**Results for crystals that contain sulfur: density and volume per atom**

This table gives the density and volume per atom of 19 crystals that contain sulfur. The values are results of calculations with BLYP in VASP 6.6.1. The mean atomic mass is not a result of the calculations. It follows directly from the formula.

```
crystal,structure,density (g/cm³),volume per atom (Å³),mean atomic mass (u)
BaS,rock salt,4.0,35.4,84.7
PbS,WC type,6.8,29.4,119.6
PbS,rock salt,6.9,28.9,119.6
CdS,wurtzite,4.3,27.7,72.2
CdS,zinc blende,4.3,27.6,72.2
PbS,CsCl type,7.5,26.4,119.6
CaS,rock salt,2.5,24.2,36.1
MgS,wurtzite,2.0,23.7,28.2
MgS,zinc blende,2.0,23.7,28.2
Ga2CoS4,I-4,3.4,22.5,46.7
ZnS,wurtzite,3.8,21.3,48.7
ZnS,P6_3mc,3.8,21.3,48.7
ZnS,zinc blende,3.8,21.3,48.7
ZrS,rock salt,5.4,18.9,61.6
ScS,rock salt,3.4,18.7,38.5
MgS,rock salt,2.5,18.4,28.2
Li2S,antifluorite,1.6,15.9,15.3
BeS,zinc blende,2.3,14.9,20.5
FeS2,Pnnm,4.6,14.6,40.0
```

On the whole, the mean atomic mass is higher where the volume per atom is larger. This is a tendency, not a law. Not every pair follows this. CaS has a volume per atom of 24.2 Å³, and ZrS one of 18.9 Å³. The mean atomic mass of CaS is lower, however, at 36.1 u compared with 61.6 u. The volume per atom reaches its maximum for BaS and its minimum for FeS2. The two values are 35.4 Å³ and 14.6 Å³.